Computed bulk moduli of crystals of two elements

We run the unnamed code with LDA on 10 crystals of two elements and report their calculated bulk moduli in the table. Unlike the other columns, the mean atomic mass depends only on the formula.

```
crystal           mean atomic mass (u)  bulk modulus (GPa)
SmBi (rock salt)                   180                  46
SnBi (I-4m2)                       164                  58
AuPb2 (I4/mcm)                     204                  76
GdSi (Pnma)                         93                  94
TiAl3 (Pm-3m)                       32                 118
AuAl (P2_1/m)                      112                 122
MgPt (P2_13)                       110                 137
NiTi (CsCl type)                    53                 191
HfCo7 (P4/mmm)                      74                 264
WN2 (P6_3/mmc)                      71                 388
```

Crystals with a higher mean atomic mass mostly have a lower bulk modulus. An exception is HfCo7, whose mean atomic mass of 74 u is higher than that of TiAl3 (32 u), while its bulk modulus, 264 GPa, is higher than that of TiAl3, 118 GPa. AuAl and GdSi likewise break the pattern. AuAl shows the higher mean atomic mass, 112 u compared with 93 u, but its bulk modulus is higher, at 122 GPa compared with 94 GPa for GdSi. At 388 GPa, the bulk modulus of WN2 exceeds that of every other crystal here, and at 46 GPa, the bulk modulus of SmBi falls below all the rest.